Using CP2K 2026.2 at the PBE level, we calculated the density of states near the Fermi level, Fermi velocity, maximum zone-centre phonon frequency without LO shift and volume per atom of 7 crystals of space group P-6m2. The results are tabulated below.

```
crystal	DOS within 0.2 eV of the Fermi level (states/eV per atom)	mean Fermi velocity (×10⁵ m/s)	max. phonon at Γ, no LO shift (cm⁻¹)	volume per atom (Å³)
Pd2TeSe	0.57	4.821	171	20.883
SrPtSb	0.51	5.980	182	27.693
Fe2SeS	1.11	2.309	314	13.407
SrTiN2	0.20	2.256	617	16.265
ZrNbN2	0.39	4.265	622	11.496
ZrHfN2	0.27	4.624	632	11.941
HfTiN2	0.28	4.010	666	10.616
```

Sorting the table by volume per atom shows the maximum zone-centre phonon frequency without LO shift generally decreasing, with some exceptions. The tendency does not hold for SrPtSb and Pd2TeSe. The volume per atom is 27.693 Å³ for SrPtSb and 20.883 Å³ for Pd2TeSe, while the maximum zone-centre phonon frequency without LO shift is 182 cm⁻¹ and 171 cm⁻¹ respectively, so the maximum zone-centre phonon frequency without LO shift of SrPtSb is higher.